# Crystals of space group Fm-3m: minimum direct gaps

Using G0W0@r2SCAN in VASP 6.6.1, we calculated the minimum direct gaps of 8 crystals of space group Fm-3m, and the results are listed below. For the record, r2SCAN was used to relax the crystal structures before these values were calculated. The column for mean atomic mass is taken from the formula of each crystal, not from the calculations.

```
crystal    mean atomic mass (u)  minimum direct gap (eV)
Ca2TaAlO6                 38.41                      5.8
Mg2TaAlO6                 35.25                      3.4
Ba2TaAlO6                 57.86                      5.5
Ba2ZrSnO6                 58.06                      6.2
Ba2TiSnO6                 53.72                      4.8
Sr2TaAlO6                 47.92                      5.7
Ba2HfTiO6                 59.70                      4.1
Ba2ZrTiO6                 50.97                      3.9
```

In this table, mean atomic mass and minimum direct gap show no clear relation to each other. For minimum direct gap, the extremes are Ba2ZrSnO6 (6.2 eV), with the largest value, and Mg2TaAlO6 (3.4 eV), with the smallest value.